# Calculated change in volume per atom, distance to the site's neighbours and substitution energy for cobalt-doped crystals

Here we compare change in volume per atom, distance to the site's neighbours and substitution energy for 11 cobalt-doped crystals. The values come from calculations with SevenNet-l3i5, run in SevenNet.

\begin{tabular}{lrrrrr}
\hline
crystal & crystal structure & defect & change in volume (\%) & mean distance to neighbours (Å) & substitution energy (eV) \\
\hline
NiCu & P4/mmm & Co-doped, cell of 32 atoms & 0.222 & 2.51 & 0.131 \\
GaN & wurtzite & Co-doped, cell of 36 atoms & 0.038 & 1.99 & 3.260 \\
AlNi & CsCl type & Co-doped, cell of 32 atoms & -0.113 & 2.48 & 0.078 \\
AlInCu2S4 & I-4 & Co-doped, cell of 32 atoms & -0.128 & 2.25 & 0.695 \\
Cu3PSe4 & Pmn2\_1 & Co-doped, cell of 32 atoms & -0.349 & 2.31 & 0.388 \\
GaCuTe2 & R-3m & Co-doped, cell of 28 atoms & -0.485 & 2.61 & -0.077 \\
Fe3NiPdPt & Amm2 & Co-doped, cell of 36 atoms & -0.721 & 2.64 & 0.587 \\
ThOs2Si2 & I4/mmm & Co-doped, cell of 25 atoms & -1.056 & 2.35 & -0.104 \\
HfPtSi & Pnma & Co-doped, cell of 24 atoms & -1.351 & 2.38 & 0.717 \\
SrPdPtAs2 & Cmme & Co-doped, cell of 30 atoms & -1.857 & 2.37 & 0.508 \\
Si5C & I-4m2 & Co-doped, cell of 54 atoms & -2.022 & 2.19 & -0.798 \\
\hline
\end{tabular}

At the top of the range is Co-doped Fe3NiPdPt, with the largest distance to the site's neighbours: 2.64 Å. At the bottom is Co-doped GaN, with 1.99 Å. Compare substitution energy with distance to the site's neighbours. No clear pattern emerges in this table. A mean distance to the site's neighbours of 2.54 Å holds for the 3 crystals that contain nickel. The remaining crystals average 2.31 Å. For these defects, the charge is zero. Their energies are given for exchange of atoms with the pure elements.